**Elastic constant C12, mean nearest-neighbour distance, elastic constant C11 and shear modulus across crystals with the rock-salt structure**

Listed here are 6 crystals with the rock-salt structure, each with its elastic constant C12, mean nearest-neighbour distance, elastic constant C11 and shear modulus as calculated in GPAW at the RPBE level.

| crystal | C12 (GPa) | mean nearest-neighbour distance (Å) | C11 (GPa) | shear modulus (GPa) |
|---|---|---|---|---|
| ScN | 101.7 | 2.27 | 369.12 | 151.53 |
| InN | 107.3 | 2.37 | 231.76 | 89.98 |
| AlP | 55.4 | 2.55 | 185.45 | 51.23 |
| LaP | 27.7 | 3.05 | 149.26 | 42.87 |
| InAs | 26.5 | 2.90 | 116.59 | 24.84 |
| LaBi | 13.6 | 3.36 | 104.52 | 24.74 |

Looking at the shear modulus, the values span from 24.74 GPa for LaBi to 151.53 GPa for ScN. There is no exception here: each crystal takes the same position in the ordering by shear modulus as in the ordering by elastic constant C11.